Crystals that contain gallium: maximum atomic spin moments

This table holds maximum atomic spin moments of 10 crystals that contain gallium. None of it is measured. I calculated everything with MS2 in VASP 6.6.1. The geometries come from an earlier PBEsol relaxation. The mean atomic mass is not a calculated result. It follows from the formula.

| crystal | structure | mean atomic mass (u) | max. spin moment of an atom (μB) |
|---|---|---|---|
| MnGa2SiO6 | P-6m2 | 32 | 4.200 |
| MnGa2Cu | P4/mmm | 64 | 2.481 |
| MnGa2Ru | P4/mmm | 74 | 2.712 |
| La2TiGaO6 | P4/mmm | 49 | 0.500 |
| MnGa2PbO6 | P-6m2 | 50 | 3.666 |
| GaFe2 | P6/mmm | 60 | 2.229 |
| MnGa2SnO6 | P-6m2 | 41 | 3.666 |
| MnGa2Fe | P4/mmm | 63 | 2.422 |
| MnGa2Ir | P4/mmm | 97 | 2.524 |
| MnGa2Co | P4/mmm | 63 | 2.390 |

I find no clear relation between the maximum atomic spin moment and the mean atomic mass in this table. The maximum atomic spin moment hardly differs between MnGa2Cu (2.481 μB) and MnGa2Ir (2.524 μB). The mean atomic mass does: 64 u against 97 u. The maximum atomic spin moment ranges from 0.500 μB for La2TiGaO6 to 4.200 μB for MnGa2SiO6.